This table collects calculated density of states near the Fermi level and Fermi velocity for 9 crystals of the WC type. The calculations used r2SCAN+rVV10 and were carried out in VASP 6.6.1. The calculations use geometries relaxed earlier with PBEsol. Mean atomic masses are taken from the chemical formulas, not from the calculations.

```
crystal  mean atomic mass (u)  DOS within 0.2 eV of the Fermi level (states/eV per atom)  mean Fermi velocity (×10⁵ m/s)
AgPt                      151                                                       0.36                            9.19
InAg                      111                                                       0.26                           11.83
WN                         99                                                       0.48                            7.55
CoAg                       83                                                       0.49                            5.70
AlAg                       67                                                       0.22                           10.41
MoN                        55                                                       0.52                            6.60
MgTi                       36                                                       1.05                            2.72
CrN                        33                                                       0.66                            3.50
SiC                        20                                                       0.26                           11.40
```

There is an inverse tendency: where the Fermi velocity is higher, the density of states near the Fermi level is usually lower. InAg is an exception to this: its Fermi velocity is higher than that of AlAg (11.83 ×10⁵ m/s against 10.41 ×10⁵ m/s), yet its density of states near the Fermi level is higher (0.26 states/eV per atom against 0.22 states/eV per atom). For CrN 3.50 ×10⁵ m/s, MoN 6.60 ×10⁵ m/s, WN 7.55 ×10⁵ m/s, where only one element changes down a group, each step gives a larger value of Fermi velocity.